The following values are calculated, not measured: change in volume per atom, maximum gap near the Fermi level and distance to the site's neighbours for 19 point defects in crystals that contain aluminium, obtained with PBE in VASP.

| crystal | crystal structure | defect | change in volume (%) | max. gap near the Fermi level (eV) | mean distance to neighbours (Å) |
|---|---|---|---|---|---|
| Al2CdTe4 | I4_1/amd | Ag-doped, cell of 28 atoms | -1.1 | 0.56 | 2.780 |
| AlGa3As2P2 | Pm | 16.7% Si, +1.6% biaxial strain in the (001) plane | -1.0 | 0.80 | 2.350 |
| Ga3AlAs4 | Amm2 | P-doped, cell of 32 atoms | -0.8 | 0.51 | 2.414 |
| Al3AsP2 | Cm | 25% S | -0.7 | 1.35 | 2.439 |
| Al2Ga3As2P3 | Cm | S-doped, cell of 30 atoms | -0.6 | 1.46 | 2.467 |
| GaAlSb2 | R3m | 14.3% Zn | -0.6 | 0.28 | 2.657 |
| AlGa3InAs5 | Imm2 | 10% Si | -0.4 | 0.25 | 2.434 |
| Al3InAs4 | P-43m | Si-doped, cell of 32 atoms | 0.0 | 1.06 | 2.481 |
| GaAlN2 | Pm | 6.25% C | 0.7 | 2.04 | 1.968 |
| Al2GaInP4 | Pm | 6.25% Ge | 0.8 | 0.96 | 2.503 |
| AlP | zinc blende | Si-doped, cell of 32 atoms | 0.9 | 1.34 | 2.431 |
| AlInAsP | Pmm2 | 25% S, −1.5% biaxial strain in the (001) plane | 1.1 | 0.36 | 2.557 |
| Al2AsP | Pm | Te-doped, cell of 24 atoms | 1.5 | 1.15 | 2.695 |
| YAlO3 | R-3c | Zn-doped, cell of 40 atoms | 2.1 | 5.03 | 2.038 |
| Al2PN | P3m1 | Pb-doped, cell of 36 atoms | 3.4 | 0.59 | 2.587 |
| YAl3N4 | P3m1 | S-doped, cell of 32 atoms | 4.2 | 2.10 | 2.288 |
| AlGaO3 | R32 | 8.33% F | 4.8 | 2.92 | 2.253 |
| ScAlO3 | R3c | 12.5% Pb | 6.7 | 2.22 | 2.299 |
| Al2O3 | R-3 | 25% Ge | 13.7 | 3.31 | 2.156 |

Of the crystals listed, Zn-doped YAlO3 has the largest maximum gap near the Fermi level, at 5.03 eV, while AlGa3InAs5 with 10% Si has the smallest, at 0.25 eV. There is a general tendency for the maximum gap near the Fermi level to be smaller in crystals whose distance to the site's neighbours is larger, with some departures. This does not hold for Te-doped Al2AsP and AlGa3InAs5 with 10% Si. Although the distance to the site's neighbours of Te-doped Al2AsP is larger (2.695 Å compared with 2.434 Å), its maximum gap near the Fermi level is larger (1.15 eV compared with 0.25 eV). Averaged over the 4 crystals that contain oxygen, the maximum gap near the Fermi level is 3.37 eV. For the rest of the table the mean is 0.99 eV.